## Calculated values of work function and density of states near the Fermi level for single layers that contain tellurium

The table below gives the work function and density of states near the Fermi level for 7 single layers that contain tellurium. All values were obtained from PBE calculations carried out in GPAW 26.7.0. The crystal structures used in these calculations had been relaxed beforehand with PBE+D3(BJ).

| crystal | work function (eV) | DOS within 0.2 eV of the Fermi level (states/eV per atom) |
|---|---|---|
| In2Te3 | 5.3 | 0.4 |
| TiSbTe2Se2 | 5.1 | 0.4 |
| Zr2HfSnTe8 | 4.9 | 0.3 |
| ZrTe2 | 4.7 | 0.3 |
| ZrHfNbTe6 | 4.6 | 0.5 |
| PtTe | 4.5 | 0.6 |
| WTe2 | 4.4 | 0.2 |

The density of states near the Fermi level does not follow the work function in any clear way across the table. With a density of states near the Fermi level of 0.6 states/eV per atom, PtTe stands at the upper end of the range, while WTe2, at 0.2 states/eV per atom, marks the lower end.